For 7 sheets that contain tellurium, we calculated the ionisation energy, band gap and electron affinity with HSE06, using VASP. The results are collected in the table below. The geometries used throughout were relaxed beforehand with PBE+D3(BJ), a different method from the one used for the properties.

```
crystal,form,ionisation energy (eV),band gap (eV),electron affinity (eV)
Sc2Te3,2 layers,5.55,0.98,4.6
Sb2Te3,3 layers,4.73,0.43,4.3
Bi2Te3,"turned 180°, Te over Bi",5.23,0.97,4.3
ZnPTe3,2 layers,5.24,1.02,4.2
InCuTe2,5 layers,4.78,0.89,3.9
GaInTe2,2 layers,5.27,1.44,3.8
InTe,"turned 180°, Te over Te",5.57,1.86,3.7
```

Broadly, where the ionisation energy is higher, the band gap is larger too. One exception is given by Sc2Te3 and ZnPTe3: the ionisation energy is higher for Sc2Te3 (5.55 eV) than for ZnPTe3 (5.24 eV), while the band gap is smaller for Sc2Te3 (0.98 eV) than for ZnPTe3 (1.02 eV). Of all the entries, InTe reaches the largest band gap (1.86 eV), while Sb2Te3 has the smallest band gap (0.43 eV).